This table gives 17 crystals of space group P4/mmm with their mean nearest-neighbour distance and Fermi velocity, calculated in VASP with r2SCAN. Mean atomic mass is not a calculated result. It follows from the formula.

| crystal | mean nearest-neighbour distance (Å) | mean atomic mass (u) | mean Fermi velocity (×10⁵ m/s) |
|---|---|---|---|
| NaCuO2 | 2.00 | 29.6 | 2.80 |
| SrNiO2 | 2.09 | 44.6 | 2.93 |
| ZrVC2 | 2.21 | 41.5 | 4.15 |
| NiIr | 2.58 | 125.5 | 4.25 |
| ReMo3 | 2.72 | 118.5 | 5.55 |
| HfCrN2 | 2.19 | 64.6 | 6.15 |
| TaPt | 2.81 | 188.0 | 6.61 |
| ZrHfB2 | 2.43 | 72.8 | 6.87 |
| NbMoC2 | 2.21 | 53.2 | 7.00 |
| GaInTe2 | 3.03 | 109.9 | 7.89 |
| AlTlAs2 | 2.79 | 95.3 | 8.35 |
| Al3Pt | 2.71 | 69.0 | 8.78 |
| GaTlAs2 | 2.79 | 106.0 | 9.12 |
| In2TeS | 2.98 | 97.3 | 9.23 |
| AlPbAsSe | 2.86 | 97.0 | 10.72 |
| Al3Ag | 2.83 | 47.2 | 11.76 |
| TeSe3 | 2.89 | 91.1 | 12.64 |

On the whole, mean nearest-neighbour distance follows Fermi velocity: the higher the Fermi velocity, the larger the mean nearest-neighbour distance, with exceptions. NbMoC2 and ReMo3 go against this: NbMoC2 has the higher Fermi velocity (7.00 ×10⁵ m/s against 5.55 ×10⁵ m/s) but the smaller mean nearest-neighbour distance (2.21 Å against 2.72 Å). Crystals that contain aluminium (4 of them) average 9.90 ×10⁵ m/s in Fermi velocity. The others average 6.55 ×10⁵ m/s.